Crystals that contain aluminium compared by Drude plasma energy and mean nearest-neighbour distance

The table lists Drude plasma energy and mean nearest-neighbour distance for 12 crystals that contain aluminium, calculated at the LDA level with VASP.

```
crystal   structure  Drude plasma energy (eV)  mean nearest-neighbour distance (Å)
AlNi      CsCl type                     7.425                               2.4571
AlNiCu         P3m1                     6.055                               2.4318
LuAl3    Cu3Au type                     6.117                               2.9068
TiAl2Ag        P3m1                     3.902                               2.7604
TiAl2Rh        P3m1                     3.777                               2.6027
TiAl         P4/mmm                     5.007                               2.7678
AlIr      CsCl type                     4.422                               2.5789
Al2Ni         P-3m1                     6.472                               2.4269
TiAl2Ni      P4/mmm                     4.387                               2.5349
LiAl3    Cu3Au type                     8.736                               2.8079
AlPd      CsCl type                     8.200                               2.6167
AlCu           R-3m                     8.506                               2.5539
```

Among these crystals, LiAl3 shows the highest Drude plasma energy and TiAl2Rh the lowest, with 8.736 eV and 3.777 eV. The mean nearest-neighbour distance appears unrelated to the Drude plasma energy within this set. The 4 crystals that contain titanium have a mean Drude plasma energy of 4.268 eV, against 6.992 eV for the rest.